The table lists ionisation energy and band gap for 12 films with (100) faces, calculated with PBE0@PBE in GPAW 26.7.0. Structures used in these calculations had been relaxed with PBE.

| crystal | crystal structure | film | ionisation energy (eV) | band gap (eV) |
|---|---|---|---|---|
| SiO2(100) | P2_1 | 4.4 Å | 10.1 | 8.00 |
| MgZnF4(100) | Cmmm | 13.4 Å | 11.3 | 7.41 |
| CaCdF4(100) | Pmmn | 7.8 Å | 9.2 | 6.68 |
| AlGaO3(100) | C2/m | 11.8 Å | 8.6 | 5.49 |
| Ga2O3(100) | C2/m | 18.2 Å | 8.8 | 4.41 |
| NaAuO2(100) | C2/m | 6.0 Å | 7.4 | 3.61 |
| Ga3As2P(100) | Imm2 | 4.0 Å | 6.1 | 3.15 |
| Al6Ga4As5P5(100) | – | 8 Å, P at the surface | 6.2 | 2.56 |
| SiGe(100) | C2/m | 11.9 Å, H-capped | 5.1 | 2.24 |
| NaBiSeS(100) | Pmn2_1 | 8.4 Å | 5.4 | 1.94 |
| SnPbSe2(100) | P4/nmm | 8.7 Å | 5.1 | 1.91 |
| Al2Ga3As5(100) | Imm2 | 6.1 Å | 5.9 | 1.55 |

In general, where the band gap is larger, the ionisation energy is higher too. SiGe(100) and Al2Ga3As5(100) deviate from this tendency. SiGe(100) has the larger band gap of the two (2.24 eV against 1.55 eV), yet its ionisation energy is lower than that of Al2Ga3As5(100) (5.1 eV against 5.9 eV). The 4 crystals that contain oxygen have a mean ionisation energy of 8.7 eV. The others have a mean of 6.8 eV.